The values below are formation energy, density of states near the Fermi level and Fermi velocity of 9 crystals that contain niobium, computed with revPBE as implemented in the unnamed plane-wave code.

```
crystal,formation energy (eV/atom),DOS within 0.2 eV of the Fermi level (states/eV per atom),mean Fermi velocity (×10⁵ m/s)
NbRuMo (P3m1),0.0398,1.29,3.63
NbAl2Ni (I-4m2),-0.2747,0.88,2.84
NbAl2Co (I-4m2),-0.2233,0.80,2.55
NbAl2Pt (I-4m2),-0.5339,0.79,3.27
NbAl2Ir (I-4m2),-0.4756,0.65,3.20
NbCrMo (P3m1),0.0624,0.62,6.05
NbCrC2 (P4/mmm),-0.1768,0.53,3.30
NbAlMo (P3m1),-0.1709,0.53,3.95
NbWMo (P3m1),-0.0736,0.50,7.65
```

Of all entries, NbCrMo has the highest formation energy, 0.0624 eV/atom, and NbAl2Pt the lowest, -0.5339 eV/atom. Crystals with a higher Fermi velocity mostly have a higher formation energy as well, though not without exception. NbAl2Pt has a higher Fermi velocity than NbAl2Co (3.27 ×10⁵ m/s against 2.55 ×10⁵ m/s), yet its formation energy is lower: -0.5339 eV/atom against -0.2233 eV/atom. The formation energy of NbAl2Pt is -0.5339 eV/atom and that of NbCrC2 is -0.1768 eV/atom, although their Fermi velocity is nearly the same: 3.27 ×10⁵ m/s against 3.30 ×10⁵ m/s. The mean formation energy is -0.0356 eV/atom among the 4 crystals that contain molybdenum and -0.3369 eV/atom among the others.